## Computed density and band gap for crystals that contain oxygen

The table lists the density and band gap of 7 crystals that contain oxygen, calculated with PW91 in SIESTA.

| crystal | density (g/cm³) | band gap (eV) |
|---|---|---|
| Ca2LiBiO4 (P4/mmm) | 4.96 | 0.000 |
| HfTiPb2O6 (P4mm) | 8.92 | 1.779 |
| Ta2O5 (Cmmm) | 7.47 | 2.036 |
| LiNbO3 (Amm2) | 3.87 | 2.301 |
| GeO2 (P3_121) | 4.14 | 2.851 |
| TaPO5 (P4/nmm) | 5.70 | 3.691 |
| HfO2 (P4_2/nmc) | 10.31 | 4.634 |

In this table, the density and the band gap show no clear connection. In the table, the largest band gap belongs to HfO2 (4.634 eV) and the smallest band gap to Ca2LiBiO4 (0.000 eV).